**Films that contain chlorine: mean nearest-neighbour distance, electron affinity, ionisation energy and band gap**

r2SCAN calculations in the unnamed code supply the mean nearest-neighbour distance, electron affinity, ionisation energy and band gap for the 8 films that contain chlorine of this table.

| crystal | crystal structure | film | mean nearest-neighbour distance (Å) | electron affinity (eV) | ionisation energy (eV) | band gap (eV) |
|---|---|---|---|---|---|---|
| Cd2PCl(11-20) | R3m | 8.6 Å | 2.4998 | 4.196 | 5.513 | 1.32 |
| AgCl(001) | rock salt | 11.1 Å | 2.7387 | 4.128 | 5.803 | 1.68 |
| InCl(001) | Cmcm | 15.8 Å | 2.8047 | 3.260 | 5.072 | 1.81 |
| Na3Ag2Cl5(010) | Immm | 5.5 Å | 2.7415 | 2.731 | 5.681 | 2.95 |
| Cs2SnCl6(111) | Fm-3m | 18.6 Å | 2.7241 | 3.837 | 7.132 | 3.30 |
| NaLiCl2(11-20) | R-3m | 5.6 Å | 2.5395 | 1.363 | 6.492 | 5.13 |
| KAlClF3(100) | – | 7 Å, Cl at the surface | 1.9359 | 2.090 | 8.072 | 5.98 |
| Li2ClF(11-20) | P3m1 | 14.2 Å | 1.9440 | 1.488 | 7.679 | 6.19 |

Where the band gap is larger, the electron affinity is usually smaller. Cs2SnCl6(111) runs against this: its band gap is larger than that of InCl(001) (3.30 eV against 1.81 eV), yet its electron affinity is larger (3.837 eV against 3.260 eV). At 4.196 eV, the electron affinity of Cd2PCl(11-20) is the largest in the table. That of NaLiCl2(11-20), at 1.363 eV, is the smallest.